## Calculated longitudinal speed of sound, Poisson's ratio and bulk modulus of crystals of three elements

For 14 crystals of three elements I ran PBEsol calculations in the unnamed plane-wave code. The table shows the resulting longitudinal speed of sound, Poisson's ratio and bulk modulus.

| crystal | structure | longitudinal speed of sound (km/s) | Poisson's ratio | bulk modulus (GPa) |
|---|---|---|---|---|
| Zn5Cd2Se7 | R3m | 4.1 | 0.328 | 59.71 |
| LiGaAu | half-Heusler | 2.9 | 0.467 | 64.35 |
| NbWSi4 | C2/m | 7.4 | 0.181 | 206.08 |
| AlCu2Mo | P4/mmm | 6.0 | 0.302 | 182.26 |
| ZnNiAg2 | P4/mmm | 4.6 | 0.331 | 141.07 |
| PtSbAs | P2_13 | 4.7 | 0.266 | 136.38 |
| Ni3SeO6 | R3 | 7.1 | 0.316 | 194.33 |
| ZrTiGe | Cmcm | 5.8 | 0.284 | 131.76 |
| AlIn4P5 | R3m | 5.1 | 0.290 | 70.21 |
| SnPb3S4 | Cmmm | 3.8 | 0.271 | 60.10 |
| ZnHg4S5 | I-4m2 | 3.5 | 0.369 | 63.48 |
| Al2W5Mo | P-4m2 | 5.6 | 0.264 | 262.81 |
| Ta2NbN3 | P-6 | 6.8 | 0.252 | 317.97 |
| Ti3MoN4 | Pmmm | 9.0 | 0.284 | 318.10 |

Ti3MoN4 has the highest longitudinal speed of sound in the table at 9.0 km/s, and LiGaAu has the lowest longitudinal speed of sound at 2.9 km/s. As a rough trend, the entries with a higher longitudinal speed of sound also have a higher bulk modulus.

I'd point to Zn5Cd2Se7 and LiGaAu as one exception. The longitudinal speed of sound is 4.1 km/s for Zn5Cd2Se7 and 2.9 km/s for LiGaAu, while the bulk modulus is 59.71 GPa for Zn5Cd2Se7 and 64.35 GPa for LiGaAu, so the bulk modulus of Zn5Cd2Se7 is lower despite its higher longitudinal speed of sound. The mean longitudinal speed of sound is 6.9 km/s among the 3 crystals that contain molybdenum, against 5.1 km/s among those that don't.